Table lists 10 point defects in crystals that contain nitrogen with maximum shift of a host atom and outward shift of the neighbours, calculated with MACE-MPA-0+D3(BJ) in MACE 0.3.16.

```json
[
  {"crystal": "Sc3AlInN5", "crystal structure": "Imm2", "defect": "Sc vacancy (site 1 of 3), cell of 29 atoms", "max. shift of a host atom (Å)": 0.19, "mean outward shift of neighbours (Å)": 0.148},
  {"crystal": "Sc5InN6", "crystal structure": "C2/m", "defect": "N vacancy (next to 6 Sc), cell of 23 atoms", "max. shift of a host atom (Å)": 0.08, "mean outward shift of neighbours (Å)": 0.072},
  {"crystal": "Al3InN4", "crystal structure": "P3m1", "defect": "N vacancy (site 1 of 4), cell of 31 atoms", "max. shift of a host atom (Å)": 0.09, "mean outward shift of neighbours (Å)": -0.037},
  {"crystal": "Al5InN6", "crystal structure": "Cm", "defect": "Al vacancy (site 3 of 5), cell of 23 atoms", "max. shift of a host atom (Å)": 0.21, "mean outward shift of neighbours (Å)": 0.149},
  {"crystal": "Si2GeN4", "crystal structure": "Pm", "defect": "Ge vacancy (site 2 of 2), cell of 41 atoms", "max. shift of a host atom (Å)": 0.24, "mean outward shift of neighbours (Å)": -0.026},
  {"crystal": "Zr3Ge3N8", "crystal structure": "R-3m", "defect": "Zr vacancy (6-fold site), cell of 27 atoms", "max. shift of a host atom (Å)": 0.21, "mean outward shift of neighbours (Å)": 0.158},
  {"crystal": "Al3BN4", "crystal structure": "P-42m", "defect": "Al-on-B antisite, +2.4% biaxial strain in the (001) plane, cell of 32 atoms", "max. shift of a host atom (Å)": 0.23, "mean outward shift of neighbours (Å)": 0.229},
  {"crystal": "Si3N4", "crystal structure": "I-43d", "defect": "N vacancy, cell of 27 atoms", "max. shift of a host atom (Å)": 0.07, "mean outward shift of neighbours (Å)": -0.068},
  {"crystal": "ZnAl6SiN8", "crystal structure": "Pm", "defect": "Zn-on-N antisite (site 5 of 6), cell of 32 atoms", "max. shift of a host atom (Å)": 0.42, "mean outward shift of neighbours (Å)": 0.333},
  {"crystal": "Y2GaInN4", "crystal structure": "R-3m", "defect": "In vacancy, cell of 31 atoms", "max. shift of a host atom (Å)": 0.13, "mean outward shift of neighbours (Å)": 0.125}
]
```

The Zn-on-N antisite in ZnAl6SiN8 has the largest maximum shift of a host atom in the table, 0.42 Å. The N vacancy in Si3N4 has the smallest, 0.07 Å. In most rows a larger maximum shift of a host atom goes with a larger outward shift of the neighbours.

The Ge vacancy in Si2GeN4 and the Sc vacancy in Sc3AlInN5 go against the trend. Maximum shift of a host atom: 0.24 Å and 0.19 Å. Outward shift of the neighbours: -0.026 Å and 0.148 Å, so the outward shift of the neighbours of the Ge vacancy in Si2GeN4 is smaller. 5 crystals contain indium. Their mean maximum shift of a host atom is 0.14 Å, against 0.23 Å for the rest.